This table holds calculated values, not measured ones: the band gap and effective electron mass of 14 crystals of space group I-4m2, obtained with mBJ in VASP 6.6.1. All structures come from an earlier relaxation with PBEsol. The column for mean atomic mass needs no calculation. It follows from the formula of each crystal.

| crystal | band gap (eV) | mean atomic mass (u) | electron mass (mₑ) |
|---|---|---|---|
| LuScP2O8 | 5.52 | 34.16 | 6.1 |
| YTaSi2O8 | 4.82 | 37.83 | 2.9 |
| NbInSiGeO8 | 3.80 | 36.37 | 2.4 |
| Zr2TiSiO8 | 4.55 | 32.20 | 1.9 |
| Hf2SiPbO8 | 3.43 | 60.02 | 0.9 |
| Sc2AlInN4 | 2.24 | 35.97 | 0.6 |
| HfSiGeSnO8 | 4.61 | 43.83 | 0.5 |
| Mg3SeS2 | 4.41 | 36.00 | 0.3 |
| MgZn2Se2S | 3.41 | 57.51 | 0.2 |
| Al5Sb3As2 | 1.45 | 65.00 | 0.2 |
| BeCd2Se3 | 2.32 | 78.46 | 0.2 |
| Zn2HgSe2S | 1.65 | 86.89 | 0.2 |
| In3AsP2 | 1.24 | 80.22 | 0.1 |
| In3SbP2 | 0.72 | 88.03 | 0.1 |

On the whole, the effective electron mass is larger where the band gap is larger, though not in every case. Compare HfSiGeSnO8 with NbInSiGeO8. Although HfSiGeSnO8 has the larger band gap, 4.61 eV against 3.80 eV, its effective electron mass of 0.5 mₑ is smaller than that of NbInSiGeO8, 2.4 mₑ. The 6 crystals that contain oxygen have a mean effective electron mass of 2.4 mₑ, the others one of 0.2 mₑ.

Whether all of these crystals can be made is not something these calculations reveal, and some exist only on paper.